The formation energy and mean nearest-neighbour distance of crystals that contain aluminium

This section collects the formation energy and mean nearest-neighbour distance of 9 crystals that contain aluminium. Every value was obtained from PBE+D3(BJ) calculations carried out in CP2K.

| crystal | structure | formation energy (eV/atom) | mean nearest-neighbour distance (Å) |
|---|---|---|---|
| NaAlGa | P4/nmm | −0.0759 | 2.799 |
| LiAlAg2 | Heusler | −0.2835 | 2.691 |
| AlGaIn2As4 | R3m | −0.2452 | 2.522 |
| AlGaInAs3 | P3m1 | −0.2793 | 2.489 |
| AlGaInAs3 | Cm | −0.2994 | 2.487 |
| AlB4P5 | Cm | −0.3656 | 1.997 |
| AlBiO3 | R3c | −2.1485 | 1.990 |
| AlGa2N3 | P6_3mc | −0.9014 | 1.925 |
| AlBAsN | R3m | −0.6021 | 1.793 |

On the whole, the mean nearest-neighbour distance follows the formation energy, with crystals of higher formation energy mostly showing a larger mean nearest-neighbour distance. The trend does not hold for every pair. For AlBAsN the formation energy is −0.6021 eV/atom, higher than the −2.1485 eV/atom of AlBiO3, but the mean nearest-neighbour distance of AlBAsN is 1.793 Å, which is smaller than the 1.990 Å found for AlBiO3. The formation energy ranges from −2.1485 eV/atom for AlBiO3 to −0.0759 eV/atom for NaAlGa.